Elastic constant C13 and volume per atom of crystals of space group P6_3/mmc

We report here the elastic constant C13 and volume per atom of 10 crystals of space group P6_3/mmc, each calculated with MACE-MPA-0 in MACE 0.3.16.

| crystal | C13 (GPa) | volume per atom (Å³) |
|---|---|---|
| YAlFe3Si | 63.78 | 14.7 |
| Ti2VC2 | 34.12 | 11.8 |
| RbAuTe2 | 22.55 | 33.5 |
| V3AlC2 | 158.17 | 10.9 |
| VB2 | 184.69 | 8.4 |
| MnBeN2 | 104.50 | 7.3 |
| GaInSe3 | 30.79 | 25.6 |
| RbGaTe2 | 14.98 | 32.8 |
| GaInO3 | 110.62 | 12.0 |
| Ti3AlC2 | 57.52 | 12.7 |

Among the crystals listed, the highest elastic constant C13 is found for VB2, at 184.69 GPa, while RbGaTe2 has the lowest, at 14.98 GPa. There is a clear tendency for the volume per atom to be smaller in crystals whose elastic constant C13 is higher. Exceptions do occur. YAlFe3Si has a higher elastic constant C13 than Ti2VC2 (63.78 GPa against 34.12 GPa), yet its volume per atom is larger (14.7 Å³ against 11.8 Å³). The 3 crystals that contain vanadium have a mean elastic constant C13 of 125.66 GPa, compared with 57.82 GPa for the rest.